Band gap and effective electron mass of crystals that contain oxygen

This table brings together 8 crystals that contain oxygen and their band gap and effective electron mass. The numbers come from mBJ calculations run in VASP. The crystal structures had been relaxed beforehand with PBE. The mean atomic mass is not a result of the calculations. It follows directly from the formula.

```
crystal           band gap (eV)  electron mass (mₑ)  mean atomic mass (u)
AlGaIn2O6 (R3)            3.808               0.314                    42
ZrTiO4 (P4/nbm)           3.864               4.088                    34
K2BiSbO6 (R3)             2.677               0.831                    50
LuYAl2O6 (P-3m1)          5.405               0.459                    41
Sr4Sb2O (I4/mmm)          1.516               0.289                    87
Ga3InO6 (R3)              3.871               0.291                    42
K2MgPbO4 (F-43m)          3.141               0.584                    47
In2Si2O7 (C2/m)           4.808               0.442                    36
```

On the whole, crystals with a higher mean atomic mass have a smaller band gap, though not every pair follows this. Not all crystals follow this pattern. The mean atomic mass is higher for LuYAl2O6 (41 u) than for ZrTiO4 (34 u), whereas the band gap of LuYAl2O6 (5.405 eV) is larger than that of ZrTiO4 (3.864 eV).